## Results for crystals of space group Imm2 that contain nitrogen: mean nearest-neighbour distance, formation energy and density

Calculations with PBEsol in VASP give the mean nearest-neighbour distance, formation energy and density for each of the 10 crystals of space group Imm2 that contain nitrogen in the table.

```
crystal,mean nearest-neighbour distance (Å),formation energy (eV/atom),density (g/cm³)
W2MoN3,2.156,-0.39,13.929
Hf3Nb2C2N3,2.231,-1.37,11.584
ZrHf2CN2,2.253,-1.70,11.452
TiRuMo2N2,2.057,-0.60,8.847
Ti3MoN2,2.011,-1.22,6.076
Ga3AsN2,2.035,-0.30,5.984
Ga3AsPN,2.208,-0.22,5.185
AlIn2P2N,2.272,-0.25,4.706
YSc3AlN5,2.182,-1.77,4.687
B3P2N,1.715,-0.43,3.153
```

The highest density belongs to W2MoN3, at 13.929 g/cm³. The lowest density belongs to B3P2N, at 3.153 g/cm³. In this table, the density and the mean nearest-neighbour distance show no clear relation to each other. The 3 crystals that contain phosphorus have a mean density of 4.348 g/cm³. For the others, the mean is 8.937 g/cm³.